### Calculated lattice thermal conductivity at 300 K, lattice parameter a and minimum optical phonon frequency of crystals of space group I-42m that contain sulfur

We compute the lattice thermal conductivity at 300 K, lattice parameter a and minimum optical phonon frequency of 7 crystals of space group I-42m that contain sulfur with r2SCAN, using the unnamed plane-wave code, and collect the results in the table below.

| crystal | lattice thermal conductivity at 300 K (W/(m K)) | a (Å) | min. optical phonon at Γ (cm⁻¹) |
|---|---|---|---|
| Zn2GaCuS4 | 15.69 | 5.3568 | 87.40 |
| Zn2AlCuS4 | 12.14 | 5.3422 | 86.85 |
| Zn2InCuS4 | 13.01 | 5.4539 | 82.65 |
| Cu2ZnSnS4 | 9.80 | 5.4043 | 75.22 |
| Cu3SbS4 | 6.27 | 5.3691 | 73.15 |
| MgAg2SnS4 | 1.09 | 5.6562 | 47.14 |
| Cu2HgSnS4 | 2.05 | 5.5872 | 44.49 |

A higher minimum optical phonon frequency mostly goes with a smaller lattice parameter a in this set. Compared with Cu3SbS4, Zn2InCuS4 has a higher minimum optical phonon frequency (82.65 cm⁻¹ against 73.15 cm⁻¹), yet a larger lattice parameter a (5.4539 Å against 5.3691 Å), contrary to the trend.